14 crystals of three elements, mean nearest-neighbour distance, minimum optical phonon frequency, formation energy and maximum zone-centre phonon frequency without LO shift. All values calculated with MACE-MPA-0 in MACE 0.3.16.

| crystal | structure | mean nearest-neighbour distance (Å) | min. optical phonon at Γ (cm⁻¹) | formation energy (eV/atom) | max. phonon at Γ, no LO shift (cm⁻¹) |
|---|---|---|---|---|---|
| Sc2AgSn | F-43m | 3.058 | 60 | −0.12 | 161 |
| AgAu2Pt | P2/m | 2.858 | 31 | 0.00 | 158 |
| In3Au3Sb2 | Pmm2 | 2.788 | 10 | −0.07 | 155 |
| TaNb2Re | P2/m | 2.751 | 126 | −0.17 | 248 |
| Ti3Al8Mo | Imm2 | 2.699 | 102 | −0.37 | 352 |
| LiGdAl3 | I4mm | 2.618 | 111 | −0.27 | 530 |
| Mn2AlCu | Pmmm | 2.613 | 143 | −0.07 | 288 |
| TiTaCo | P3m1 | 2.580 | 124 | −0.01 | 186 |
| AlCo2W | Heusler | 2.534 | 138 | −0.20 | 317 |
| CoRuSi2 | P4/mmm | 2.448 | 121 | −0.51 | 391 |
| CoMoP2 | P-3m1 | 2.291 | 162 | −0.59 | 360 |
| ZrMoC2 | P4/mmm | 2.265 | −110 | −0.30 | 570 |
| Ta2NbC3 | Cmcm | 2.226 | 113 | −0.61 | 610 |
| Si4GeC5 | P3m1 | 1.909 | 122 | −0.13 | 845 |

Of the crystals listed, AgAu2Pt has the highest formation energy and Ta2NbC3 the lowest. Formation energy and maximum zone-centre phonon frequency without LO shift tend to move in opposite directions: where formation energy is higher, maximum zone-centre phonon frequency without LO shift is mostly lower. Si4GeC5 and Ti3Al8Mo depart from this. The formation energy of Si4GeC5 is higher (−0.13 eV/atom against −0.37 eV/atom), but its maximum zone-centre phonon frequency without LO shift is higher (845 cm⁻¹ against 352 cm⁻¹).

Sign convention: imaginary phonon frequencies are reported as negative. Their presence marks the structure as unstable in this form.